Here we compare 6 crystals of space group Cm that contain nitrogen by their density and formation energy. The values are not measured but calculated, with PBE+D3 in CP2K 2026.2.

| crystal | density (g/cm³) | formation energy (eV/atom) |
|---|---|---|
| Ga4In2As3N3 | 5.83 | -0.1373 |
| Ga4In2AsN5 | 6.11 | -0.1884 |
| Ga4In2As5N | 5.42 | -0.1892 |
| Al2InN3 | 4.82 | -0.9525 |
| Al4GaInN6 | 4.52 | -1.0586 |
| Al2GaN3 | 4.21 | -1.1999 |

Of all the crystals listed, Ga4In2AsN5 has the highest density (6.11 g/cm³) and Al2GaN3 the lowest (4.21 g/cm³). As a rule, though not always, the crystals whose formation energy is higher are also those whose density is higher.

The tendency has exceptions. One is Ga4In2As3N3, which has a higher formation energy than Ga4In2AsN5 (-0.1373 eV/atom against -0.1884 eV/atom) but a density of 5.83 g/cm³, lower than the 6.11 g/cm³ of Ga4In2AsN5. Dividing the table into the 3 crystals that contain aluminium and those that do not gives mean density values of 4.52 g/cm³ and 5.79 g/cm³ respectively.